Here are the refractive index and minimum direct gap I calculated for 12 crystals that contain lead, using PBEsol as implemented in VASP 6.6.1.

```json
[
  {"crystal": "SrZrSnPbO6", "structure": "F-43m", "long-wavelength refractive index": 2.33, "minimum direct gap (eV)": 3.2},
  {"crystal": "CdPbSeS", "structure": "P3m1", "long-wavelength refractive index": 2.73, "minimum direct gap (eV)": 1.5},
  {"crystal": "SnPbO3", "structure": "P4mm", "long-wavelength refractive index": 2.43, "minimum direct gap (eV)": 2.2},
  {"crystal": "La2SnPbO6", "structure": "R-3", "long-wavelength refractive index": 2.28, "minimum direct gap (eV)": 2.9},
  {"crystal": "TiPbBi2O6", "structure": "R3", "long-wavelength refractive index": 2.76, "minimum direct gap (eV)": 2.3},
  {"crystal": "MgPbS2", "structure": "Pmmn", "long-wavelength refractive index": 3.10, "minimum direct gap (eV)": 1.4},
  {"crystal": "ZnPb2O3", "structure": "C2/m", "long-wavelength refractive index": 2.40, "minimum direct gap (eV)": 1.9},
  {"crystal": "HfPbO3", "structure": "R3m", "long-wavelength refractive index": 2.44, "minimum direct gap (eV)": 2.9},
  {"crystal": "CdPbS2", "structure": "Pmmn", "long-wavelength refractive index": 3.61, "minimum direct gap (eV)": 1.4},
  {"crystal": "BaTiPbO4", "structure": "I4mm", "long-wavelength refractive index": 2.57, "minimum direct gap (eV)": 2.0},
  {"crystal": "PbCO3", "structure": "Pnma", "long-wavelength refractive index": 2.05, "minimum direct gap (eV)": 3.3},
  {"crystal": "PbBr2", "structure": "rutile", "long-wavelength refractive index": 2.28, "minimum direct gap (eV)": 2.6}
]
```

The refractive index and the minimum direct gap broadly run against each other here, so that a higher refractive index usually comes with a smaller minimum direct gap. Not every pair fits, though. TiPbBi2O6 has a refractive index of 2.76 and ZnPb2O3 one of 2.40, so TiPbBi2O6 is the one with the higher refractive index, and still its minimum direct gap of 2.3 eV is larger than the 1.9 eV of ZnPb2O3. The 3 crystals that contain sulfur have a mean refractive index of 3.15, while the others average 2.39. ZnPb2O3 and HfPbO3 have nearly the same refractive index, 2.40 and 2.44, yet their minimum direct gaps differ clearly, at 1.9 eV and 2.9 eV.